# Change in volume per atom and distance to the site's neighbours of point defects in crystals that contain arsenic

For 8 point defects in crystals that contain arsenic, change in volume per atom and distance to the site's neighbours as calculated with PBEsol using the unnamed plane-wave code.

| crystal | crystal structure | defect | change in volume (%) | mean distance to neighbours (Å) |
|---|---|---|---|---|
| Al4As3P | Amm2 | 16.7% C | -7.981 | 2.0185 |
| Ga5InBAs7 | R3m | 20% Be | -4.091 | 2.3046 |
| Ga3SbAs2 | P3m1 | S-doped, cell of 24 atoms | -1.610 | 2.4846 |
| GaAlAs2 | R3m | Ni-doped, cell of 28 atoms | -1.361 | 2.3081 |
| Ga3In3SbAs5 | P3m1 | Ge-doped, cell of 48 atoms | -0.235 | 2.4929 |
| AlIn5As2N4 | Cm | Sn-doped, cell of 36 atoms | 0.333 | 2.2532 |
| AlGa10InAs2P10 | P1 | Se-doped, cell of 24 atoms | 1.343 | 2.5343 |
| KHgAs | P6_3/mmc | 25% Sn | 4.875 | 2.6985 |

KHgAs with 25% Sn tops the table in distance to the site's neighbours with 2.6985 Å, and Al4As3P with 16.7% C comes last with 2.0185 Å. Crystals with a larger change in volume per atom mostly have a larger distance to the site's neighbours. For Sn-doped AlIn5As2N4 the change in volume per atom is larger than for S-doped Ga3SbAs2 (0.333 %, -1.610 %), but the distance to the site's neighbours is smaller (2.2532 Å, 2.4846 Å). For the 4 crystals that contain aluminium, the mean distance to the site's neighbours is 2.2785 Å, compared with 2.4952 Å for the rest.